Results for films with (010) faces that contain oxygen: band gap and electron affinity

We calculated band gap and electron affinity for 10 films with (010) faces that contain oxygen with PBEsol. The unnamed code was used for all runs. The results are listed below.

<table>
<tr><th>crystal</th><th>crystal structure</th><th>film</th><th>band gap (eV)</th><th>electron affinity (eV)</th></tr>
<tr><td>In2O3(010)</td><td>Pbcn</td><td>5.5 Å</td><td>0.71</td><td>5.6</td></tr>
<tr><td>KClO3(010)</td><td>P2_1/m</td><td>16.8 Å</td><td>5.13</td><td>1.6</td></tr>
<tr><td>Nb2O5(010)</td><td>Pmmn</td><td>6.4 Å</td><td>1.84</td><td>4.0</td></tr>
<tr><td>YNbO4(010)</td><td>C2/c</td><td>5.5 Å</td><td>4.05</td><td>3.1</td></tr>
<tr><td>Si2N2O(010)</td><td>–</td><td>8 Å, N at the surface</td><td>3.01</td><td>3.6</td></tr>
<tr><td>HfO2(010)</td><td>Pnma</td><td>6.6 Å</td><td>4.77</td><td>3.1</td></tr>
<tr><td>Na2HfZnO4(010)</td><td>C2/m</td><td>4.7 Å</td><td>1.27</td><td>2.8</td></tr>
<tr><td>Ta2O5(010)</td><td>Cmmm</td><td>19.5 Å</td><td>0.94</td><td>4.7</td></tr>
<tr><td>ScTaO4(010)</td><td>P2/c</td><td>17.0 Å</td><td>4.04</td><td>3.0</td></tr>
<tr><td>Cd2Ag3BiO6(010)</td><td>C2/m</td><td>5.1 Å</td><td>0.15</td><td>5.0</td></tr>
</table>

In most cases, the crystal with the larger band gap has the smaller electron affinity. An exception: YNbO4(010) has a larger band gap than Na2HfZnO4(010) (4.05 eV against 1.27 eV), yet its electron affinity of 3.1 eV is larger than the 2.8 eV of Na2HfZnO4(010). KClO3(010) has the largest band gap in the table, at 5.13 eV. Cd2Ag3BiO6(010) has the smallest, at 0.15 eV.